### Point defects in crystals that contain gallium and their computed distance to the site's neighbours and change in volume per atom

Calculations with GFN1-xTB in tblite supply the distance to the site's neighbours and change in volume per atom of 9 point defects in crystals that contain gallium, and the table collects the results.

| crystal | crystal structure | defect | mean distance to neighbours (Å) | change in volume (%) |
|---|---|---|---|---|
| Ga8SbAs7 | R3m | In-doped, cell of 48 atoms | 2.67 | 0.0 |
| Al2Ga3As2P3 | R3m | In-doped, cell of 30 atoms | 2.65 | 0.5 |
| Al2GaInP4 | R3m | Se-doped, cell of 32 atoms | 2.55 | 1.7 |
| Al2Ga5As6P | R3m | Zn-doped, cell of 42 atoms | 2.55 | 0.5 |
| Ga6SbAs2P3 | P3m1 | S-doped, cell of 36 atoms | 2.54 | 0.6 |
| Al2Ga5As7 | R3m | Ge-doped, cell of 42 atoms | 2.54 | 1.2 |
| Al2GaAsP2 | P3m1 | Zn-doped, cell of 24 atoms | 2.53 | 1.1 |
| Al7GaP8 | Pm | As-doped, cell of 32 atoms | 2.47 | −0.1 |
| Ga4As3P | P-43m | Si-doped, cell of 32 atoms | 2.35 | 0.6 |

Of all the crystals in the table, Se-doped Al2GaInP4 has the largest change in volume per atom, at 1.7 %, whereas As-doped Al7GaP8 has the smallest change in volume per atom, at −0.1 %. The distance to the site's neighbours does not appear to follow the change in volume per atom in any clear way for these crystals.